For 10 point defects in crystals that contain aluminium I ran r2SCAN+SOC calculations in the unnamed code. The table shows the resulting maximum shift of a host atom and outward shift of the neighbours.

```json
[
  {"crystal": "Al4Co2CuRu", "crystal structure": "I4/mmm", "defect": "Ru vacancy, cell of 31 atoms", "max. shift of a host atom (Å)": 0.034, "mean outward shift of neighbours (Å)": 0.00},
  {"crystal": "Al3Ru4Mo", "crystal structure": "I4/mmm", "defect": "Ru-on-Mo antisite, cell of 32 atoms", "max. shift of a host atom (Å)": 0.012, "mean outward shift of neighbours (Å)": 0.00},
  {"crystal": "Ti4Al2WC3", "crystal structure": "R3m", "defect": "Ti vacancy (site 1 of 4), cell of 39 atoms", "max. shift of a host atom (Å)": 0.090, "mean outward shift of neighbours (Å)": 0.05},
  {"crystal": "Ti4Al5Ag", "crystal structure": "P4/mmm", "defect": "Ti vacancy (site 2 of 2), cell of 39 atoms", "max. shift of a host atom (Å)": 0.101, "mean outward shift of neighbours (Å)": -0.03},
  {"crystal": "La3AlO", "crystal structure": "Pm-3m", "defect": "Al vacancy, cell of 39 atoms", "max. shift of a host atom (Å)": 0.055, "mean outward shift of neighbours (Å)": 0.05},
  {"crystal": "Zr3AlIn2", "crystal structure": "P4/mmm", "defect": "Al-on-Zr antisite (next to 8 In and 4 Zr), cell of 24 atoms", "max. shift of a host atom (Å)": 0.037, "mean outward shift of neighbours (Å)": -0.01},
  {"crystal": "AlRu", "crystal structure": "CsCl type", "defect": "Ru vacancy, cell of 31 atoms", "max. shift of a host atom (Å)": 0.021, "mean outward shift of neighbours (Å)": 0.02},
  {"crystal": "Al2WMo5", "crystal structure": "P-4m2", "defect": "W vacancy, cell of 31 atoms", "max. shift of a host atom (Å)": 0.090, "mean outward shift of neighbours (Å)": 0.00},
  {"crystal": "Al3Rh2Ru", "crystal structure": "P4/mmm", "defect": "Ru-on-Al antisite (14-fold site), cell of 24 atoms", "max. shift of a host atom (Å)": 0.076, "mean outward shift of neighbours (Å)": 0.01},
  {"crystal": "Sr3NbAl2O9", "crystal structure": "P-3m1", "defect": "Sr vacancy (site 2 of 2), cell of 44 atoms", "max. shift of a host atom (Å)": 0.097, "mean outward shift of neighbours (Å)": 0.06}
]
```

The outward shift of the neighbours ranges from −0.03 Å for the Ti vacancy in Ti4Al5Ag up to 0.06 Å for the Sr vacancy in Sr3NbAl2O9. I can't see any clear relation between the maximum shift of a host atom and the outward shift of the neighbours in this table.